Consider the 10 crystals of four elements in the table below, whose mean nearest-neighbour distance and formation energy have been obtained from SevenNet-l3i5 calculations run in SevenNet. The mean atomic mass is fixed by the formula, so it is not among the calculated results.

| crystal | structure | mean nearest-neighbour distance (Å) | formation energy (eV/atom) | mean atomic mass (u) |
|---|---|---|---|---|
| Zr4Ti4CuAg3 | I4mm | 2.85 | -0.08 | 78.6 |
| Sc2InAs2P | P-6m2 | 2.58 | -0.59 | 64.3 |
| Al3NiCuPt | P4mm | 2.57 | -0.62 | 66.4 |
| ZnCu2GeSe4 | I-4 | 2.43 | -0.37 | 72.6 |
| Ni3PdSi2Ge2 | Pm | 2.35 | -0.43 | 60.5 |
| NaLaZr2O6 | Pmm2 | 2.14 | -3.10 | 44.0 |
| Sr2ZrTiO6 | P4/mcc | 2.13 | -3.17 | 41.0 |
| AlRuBi2O6 | P4/mmm | 2.08 | -1.32 | 64.2 |
| NbPb2SbO6 | Pmm2 | 2.07 | -1.61 | 72.5 |
| ZrHf2GeO8 | Amm2 | 1.96 | -2.88 | 54.1 |

The mean nearest-neighbour distance ranges from 1.96 Å for ZrHf2GeO8 up to 2.85 Å for Zr4Ti4CuAg3. There is a general tendency for the formation energy to be higher in crystals whose mean nearest-neighbour distance is larger, even if not every pair follows it. A case that runs against it is Sc2InAs2P, whose mean nearest-neighbour distance of 2.58 Å exceeds the 2.43 Å of ZnCu2GeSe4, while its formation energy of -0.59 eV/atom is lower than the value for ZnCu2GeSe4, -0.37 eV/atom.